**Films that contain nitrogen: calculated net spin moment per atom and density of states near the Fermi level**

This table gathers calculated values of the net spin moment per atom and density of states near the Fermi level for 9 films that contain nitrogen. All of them come from r2SCAN calculations run in the unnamed plane-wave code. A prior relaxation with PBEsol provided the crystal structures on which these calculations are based.

```
crystal         crystal structure                   film  net moment per atom (μB)  DOS within 0.2 eV of the Fermi level (states/eV per atom)
CrW2MoN4(010)                  Cm                  5.7 Å                     0.173                                                      0.399
Nb4CrN5(001)               I4/mmm                 11.0 Å                     0.317                                                      0.404
Na2MnN2(11-20)              P-3m1                  8.9 Å                     0.462                                                      0.279
Th2CoN3(100)                 Immm                  7.0 Å                     0.191                                                      0.255
ZrTi3CrN5(110)               I4mm                  6.4 Å                     0.283                                                      0.327
TaCrN2(010)                    Cm                  4.1 Å                     0.822                                                      0.528
Zr2Ti2VN5(010)               Imm2                  6.5 Å                     0.096                                                      0.469
Ti9N2O7(10-11)                  –  7 Å, N at the surface                     0.068                                                      0.298
Ti3Cr2N5(100)                C2/m                 17.0 Å                     0.346                                                      0.297
```

Of the crystals in the table, TaCrN2(010) has the highest density of states near the Fermi level, at 0.528 states/eV per atom, and Th2CoN3(100) the lowest density of states near the Fermi level, at 0.255 states/eV per atom. No clear connection between the net spin moment per atom and the density of states near the Fermi level can be seen in these results.